Crystals that contain silver: calculated density and volume per atom

For 13 crystals that contain silver, the density and volume per atom were calculated with PBEsol. The program used was VASP 6.6.1. The table below shows the results.

```
crystal            density (g/cm³)  volume per atom (Å³)
Li2AgF6 (P-42_1m)              3.7                11.851
AlAg2BS4 (I-4)                 4.4                18.115
K3Ag3Bi2 (P-6m2)               5.9                30.445
LiCo2AgO4 (C2/m)               6.6                 9.342
Zr2Ti2CuAg (P4mm)              7.1                17.642
ZrAgGe2 (P4/nmm)               8.1                17.543
In2Ag2Sb (Cm)                  8.6                21.837
In2Cd5Ag (I4/mmm)              8.8                21.198
InNi2AgSb (P3m1)               9.2                16.687
Y3AgIr2 (P-3m1)               10.3                20.303
In2Ag2Au (Aea2)               10.4                20.578
CuAgPtSn (F-43m)              12.6                15.999
Ag9Au5 (P3m1)                 13.8                16.754
```

Among these crystals, the volume per atom ranges from 9.342 Å³ for LiCo2AgO4 to 30.445 Å³ for K3Ag3Bi2. In this table, the volume per atom and the density show no clear relation. The rule used here is simple. Density equals mean atomic mass over volume per atom. If the mass is given in u and the volume in Å³, the factor 1.6605 converts the result to g/cm³.